Below are 12 sheets that contain selenium. For each, band gap and layer spacing were computed with r2SCAN+D3(BJ) in the unnamed code.

```
crystal                      form  band gap (eV)  layer spacing (Å)
Ga4Se3S                  2 layers            2.1               7.99
Zr2Hf3SeS9               2 layers            1.3               5.93
In2SeS                   4 layers            1.3               8.23
Mo2SeS3                  4 layers            0.1               6.30
SiSeS                    3 layers            0.5               6.01
Cu2Bi2SeSO2              3 layers            0.0               8.83
NbWSeS3                  2 layers            0.0               6.12
Hf2SeS3                  3 layers            1.2               6.00
Ta2PdSe5                 2 layers            0.0               6.55
In4TeSeS2                2 layers            1.5               8.60
ReMoSeS3                 3 layers            0.0               6.26
BiSbTeSe2    parallel, Se over Bi            1.0              10.17
```

No clear link between layer spacing and band gap appears here.